Results for crystals of space group P3 that contain oxygen: band gap, effective electron mass and volume per atom

The following table lists 10 crystals of space group P3 that contain oxygen together with their band gap, effective electron mass and volume per atom, values that were obtained from r2SCAN calculations carried out in VASP.

```
crystal        band gap (eV)  electron mass (mₑ)  volume per atom (Å³)
TiSi2GeO8              4.816                3.59                17.699
KNaTeO3                3.865                1.38                17.732
HfSi2PbO8              2.333                1.29                20.888
Si3SnO8                4.166                0.75                17.481
ZrSi2GeO8              5.270                0.64                18.688
HfSi2GeO8              5.224                0.61                18.606
Si3GeO8                5.448                0.61                16.152
Si3CO8                 6.335                0.57                13.168
Ba2SrSi6N2O12          5.320                0.51                13.447
SiSn3O8                2.978                0.50                21.583
```

The largest volume per atom in the table is found for SiSn3O8, namely 21.583 Å³, and the smallest for Si3CO8, namely 13.168 Å³. Broadly speaking, the band gap falls as the volume per atom rises in this set, so that crystals with a larger volume per atom mostly show a smaller band gap. ZrSi2GeO8 runs against this tendency: its volume per atom of 18.688 Å³ is larger than that of Si3SnO8 (17.481 Å³), yet its band gap, 5.270 eV, is larger than the 4.166 eV found for Si3SnO8. No uniform trend in the volume per atom is found along TiSi2GeO8 17.699 Å³, ZrSi2GeO8 18.688 Å³, HfSi2GeO8 18.606 Å³, even though only one element is exchanged for the next one down its group.